**Work function and density of states near the Fermi level across films that contain platinum**

This table holds calculated values of the work function and density of states near the Fermi level for 17 films that contain platinum. The calculations were done in SIESTA 5.4.2 at the PBE level. All structures had first been relaxed with PBEsol, and the calculations were then done on those structures.

```
crystal	crystal structure	film	work function (eV)	DOS within 0.2 eV of the Fermi level (states/eV per atom)
NiCu2Pt(110)	Pmm2	6.3 Å	5.2	1.292
AlPt3(111)	Cu3Au type	8.9 Å	5.1	0.868
NiPt(110)	P4/mmm	7.6 Å	5.0	2.115
NiPtSi2(100)	Pmn2_1	3.5 Å	4.9	0.722
ZnPtAs2(11-20)	R3m	6.0 Å	4.9	0.461
PtTe2(10-10)	CdI2 type	10.5 Å	4.8	0.343
PtSi(001)	Pnma	11.9 Å	4.6	0.299
PdPtTe2(11-20)	P-3m1	6.3 Å	4.6	0.429
NiPtSiGe(100)	Pmn2_1	7.0 Å	4.6	0.465
AlPt(110)	CsCl type	8.7 Å	4.6	0.390
PdPtSi2(100)	Pmn2_1	5.3 Å	4.6	0.391
CoPtSi2(010)	Pmc2_1	17.7 Å	4.6	0.296
VPt2(010)	Immm	5.7 Å	4.3	1.395
Al4CuPt(110)	Cmme	6.6 Å	4.3	0.376
NbPt2(010)	Immm	5.9 Å	4.2	1.121
PtBi2(100)	I4/mmm	8.5 Å	4.1	0.470
PtSn4(001)	Ccce	6.4 Å	4.0	0.480
```

In this table, the density of states near the Fermi level and the work function show no clear relation to each other.